**Crystals that contain oxygen: band gaps**

Take 14 crystals that contain oxygen. Their band gaps were worked out with r2SCAN+rVV10 in VASP, and that is what the table shows. Before any of this, the structures had been relaxed with a different method, PBEsol. Unlike the other columns, the mean atomic mass follows from the formula alone.

<table>
<tr><th>crystal</th><th>structure</th><th>band gap (eV)</th><th>mean atomic mass (u)</th></tr>
<tr><td>Bi2O3</td><td>P-42_1c</td><td>1.7</td><td>93</td></tr>
<tr><td>HfO2</td><td>P4_2/nmc</td><td>5.2</td><td>70</td></tr>
<tr><td>Ba2LaNbO6</td><td>C2/m</td><td>3.6</td><td>60</td></tr>
<tr><td>Sr2TaSnO6</td><td>P4/mmm</td><td>0.0</td><td>57</td></tr>
<tr><td>La4AlCuO8</td><td>C2/m</td><td>0.3</td><td>55</td></tr>
<tr><td>InCuO2</td><td>P4mm</td><td>0.0</td><td>53</td></tr>
<tr><td>BaNdV2O5</td><td>P4/mmm</td><td>0.0</td><td>51</td></tr>
<tr><td>GaInCu2O4</td><td>P2/m</td><td>0.9</td><td>47</td></tr>
<tr><td>YNbO4</td><td>I4_1/a</td><td>4.3</td><td>41</td></tr>
<tr><td>BaCa3O4</td><td>C2/m</td><td>3.4</td><td>40</td></tr>
<tr><td>YVO4</td><td>I4_1/a</td><td>3.1</td><td>34</td></tr>
<tr><td>Fe2O3</td><td>R-3c</td><td>0.0</td><td>32</td></tr>
<tr><td>Na4SrCaV8O24</td><td>P422</td><td>3.2</td><td>27</td></tr>
<tr><td>LiO</td><td>P4_2/mmc</td><td>0.0</td><td>11</td></tr>
</table>

Knowing the mean atomic mass of a crystal here doesn't tell you much about its band gap, since the two aren't related in any obvious way. Of the crystals here, 3 contain copper. Their mean band gap is 0.4 eV, against 2.2 eV for the others.